Computed mean nearest-neighbour distance, maximum zone-centre phonon frequency without LO shift and Debye temperature, crystals that contain aluminium

For 10 crystals that contain aluminium, mean nearest-neighbour distance, maximum zone-centre phonon frequency without LO shift and Debye temperature were calculated with PBEsol, using VASP. The results are collected below.

| crystal | mean nearest-neighbour distance (Å) | max. phonon at Γ, no LO shift (cm⁻¹) | elastic Debye temperature (K) |
|---|---|---|---|
| Al4AsN3 (P-43m) | 2.011 | 578.12 | 619 |
| CaAl2C2 (P-3m1) | 2.176 | 594.26 | 848 |
| ScAl2InO6 (R3) | 1.925 | 686.26 | 683 |
| LaMg2Al3 (P6/mmm) | 2.896 | 361.65 | 405 |
| ZrAlAu (half-Heusler) | 2.707 | 257.20 | 316 |
| HfAl2 (P6/mmm) | 2.693 | 402.35 | 380 |
| Al4InAs2P3 (Imm2) | 2.414 | 437.92 | 399 |
| AlCuAg (P3m1) | 2.600 | 292.75 | 313 |
| ScAl2InSe6 (R3) | 2.575 | 306.78 | 289 |
| AlAg (I4_1/amd) | 2.813 | 268.27 | 189 |

- Maximum zone-centre phonon frequency without LO shift and Debye temperature mostly change together, with higher maximum zone-centre phonon frequencies without LO shift going along with higher Debye temperatures.
- Compare ScAl2InSe6 and ZrAlAu. With 306.78 cm⁻¹, the maximum zone-centre phonon frequency without LO shift of ScAl2InSe6 is higher than the 257.20 cm⁻¹ of ZrAlAu, yet its Debye temperature, 289 K, is lower than 316 K.
- The highest Debye temperature belongs to CaAl2C2 with 848 K, the lowest Debye temperature to AlAg with 189 K.